The table lists the density of states at the Fermi level and Fermi velocity of 10 crystals of three elements. All values were calculated with optB88-vdW in SIESTA.

```
crystal	DOS at the Fermi level (states/eV per atom)	mean Fermi velocity (×10⁵ m/s)
TiSeS (P3m1)	0.2	2.836
Mn2AsBr (P3m1)	0.3	1.276
Mn2PBr (P3m1)	0.5	1.792
Ni2CuSn (Heusler)	0.6	6.057
MgInNi2 (Heusler)	0.6	6.020
Ni2AgSn (Heusler)	0.6	5.977
Mn2SbBr (P3m1)	0.6	1.429
Mn2FePd (P4/mmm)	0.7	2.710
Mn2FeCo (P4/mmm)	0.8	2.544
Mn2FeNi (P4/mmm)	0.8	2.468
```

Sorting the crystals by Fermi velocity does not put them in any clear order of density of states at the Fermi level.